Results for crystals that contain tantalum: effective hole mass, effective electron mass and minimum direct gap

The effective hole mass, effective electron mass and minimum direct gap of 12 crystals that contain tantalum were computed at the PBE level with SIESTA. The table below collects the results.

```
crystal,structure,hole mass (mₑ),electron mass (mₑ),minimum direct gap (eV)
LaTaO4,P2/c,1.892,1.62,4.1
LuScTa2O8,I-4,1.880,2.80,4.0
Ba2ScTaO6,Fm-3m,1.301,0.57,3.0
Ba2TaBiO6,Fm-3m,0.371,0.61,2.8
LaTaPb2O6,Amm2,1.003,0.55,2.6
MgTa2SnO8,Amm2,1.522,0.94,2.3
Li2TaNbO6,P4/m,1.753,0.45,2.3
KTaBi2O6,P4mm,1.213,0.42,1.8
SrLi2TaNbO7,Cmmm,1.631,0.42,1.7
Ba2TaAlO6,P4/mmm,1.425,0.42,1.3
TaNbAg2O6,P4/m,0.789,0.40,1.3
Ta2CuAgO6,R32,3.797,0.60,0.8
```

A larger effective electron mass generally went together with a larger minimum direct gap. Against this tendency, the minimum direct gap of Ta2CuAgO6 (0.8 eV) was smaller than that of KTaBi2O6 (1.8 eV), even though its effective electron mass was larger (0.60 mₑ against 0.42 mₑ). A similar effective electron mass did not mean a similar minimum direct gap: Ba2TaBiO6 and Ta2CuAgO6 had 0.61 mₑ and 0.60 mₑ, yet 2.8 eV and 0.8 eV. At 2.80 mₑ, LuScTa2O8 showed the largest effective electron mass of the table. TaNbAg2O6 showed the smallest effective electron mass, at 0.40 mₑ.